This table collects calculated transverse speed of sound, mean nearest-neighbour distance and Young's modulus for 13 crystals that contain oxygen, obtained with CHGNet 0.3.0 in the chgnet package.

| crystal | transverse speed of sound (km/s) | mean nearest-neighbour distance (Å) | Young's modulus (GPa) |
|---|---|---|---|
| W3MoO12 (Cm) | 2.74 | 1.8445 | 122 |
| MoTeO6 (P4/mmm) | 4.50 | 1.9188 | 239 |
| TiV3O8 (P2/m) | 3.72 | 1.9245 | 164 |
| MgCo2O3 (P3m1) | 2.25 | 1.9946 | 61 |
| Mg5CoO6 (P3m1) | 3.20 | 1.9985 | 86 |
| Li2TaSbO6 (R-3) | 3.46 | 2.0032 | 188 |
| TiTaO4 (R-3m) | 3.15 | 2.1014 | 217 |
| Mg3ZnO4 (Pm-3m) | 4.06 | 2.1382 | 181 |
| Ba2NbFeO6 (P4/mmm) | 3.18 | 2.1803 | 161 |
| Sr3HfSn2O9 (P4/mmm) | 3.33 | 2.2267 | 188 |
| La2CoO4 (I4/mmm) | 2.33 | 2.2323 | 95 |
| Ba2SnO4 (I4/mmm) | 2.51 | 2.2606 | 104 |
| BaZrO3 (cubic perovskite) | 3.40 | 2.3035 | 180 |

A higher transverse speed of sound mostly goes with a higher Young's modulus in this table. Compared with TiTaO4, TiV3O8 goes against the tendency. Its transverse speed of sound is higher (3.72 km/s against 3.15 km/s), but its Young's modulus is lower (164 GPa against 217 GPa). A similar transverse speed of sound does not imply a similar Young's modulus: Mg5CoO6 and TiTaO4 have transverse speeds of sound of 3.20 km/s and 3.15 km/s but Young's moduli of 86 GPa and 217 GPa. The values of transverse speed of sound span from 4.50 km/s for MoTeO6 down to 2.25 km/s for MgCo2O3. The calculations say nothing about whether each crystal can actually be made. Several of them are hypothetical.